**Computed band gaps of crystals of three elements**

For 14 crystals of three elements, the band gaps given here were computed with PBE0@PBE, using GPAW. Structural relaxation was done separately, with PBE, prior to the calculations reported here. The mean atomic mass needs no calculation of this kind, since it is fixed by the formula of each crystal.

| crystal | structure | band gap (eV) | mean atomic mass (u) |
|---|---|---|---|
| SrSnSe2 | Imma | 1.31 | 91.07 |
| Cd3Te2Se | P6_3mc | 1.60 | 111.90 |
| Mg4TeS3 | Amm2 | 3.10 | 40.12 |
| SnPbO3 | cubic perovskite | 3.36 | 74.78 |
| MgZn3O4 | P3m1 | 3.56 | 35.56 |
| Ga2TeS2 | I4_1md | 3.59 | 66.23 |
| TaNbO5 | Cmmm | 3.80 | 50.55 |
| Mg3Zn5O8 | Pm | 4.01 | 32.99 |
| Ba2SnO4 | I4/mmm | 4.79 | 65.34 |
| NaLuO2 | I4_1/amd | 6.64 | 57.49 |
| KTaO3 | R-3 | 7.12 | 53.61 |
| Ca3PbF8 | Pm-3m | 7.26 | 39.95 |
| CaMgF4 | Cmc2_1 | 9.62 | 23.40 |
| NaBF4 | Cmcm | 10.81 | 18.30 |

Of the crystals in the table, NaBF4 has the largest band gap, at 10.81 eV, and SrSnSe2 has the smallest, at 1.31 eV. Crystals with a larger band gap tend to have a lower mean atomic mass, though the trend is not strict.

Not every pair follows it, however. For NaLuO2 the band gap is 6.64 eV and for MgZn3O4 it is 3.56 eV, so NaLuO2 has the larger band gap, but its mean atomic mass of 57.49 u is higher than the 35.56 u found for MgZn3O4. A similar exception holds for Ba2SnO4 compared with Mg4TeS3: with 4.79 eV against 3.10 eV, Ba2SnO4 has the larger band gap, but its mean atomic mass is higher, at 65.34 u as opposed to 40.12 u for Mg4TeS3.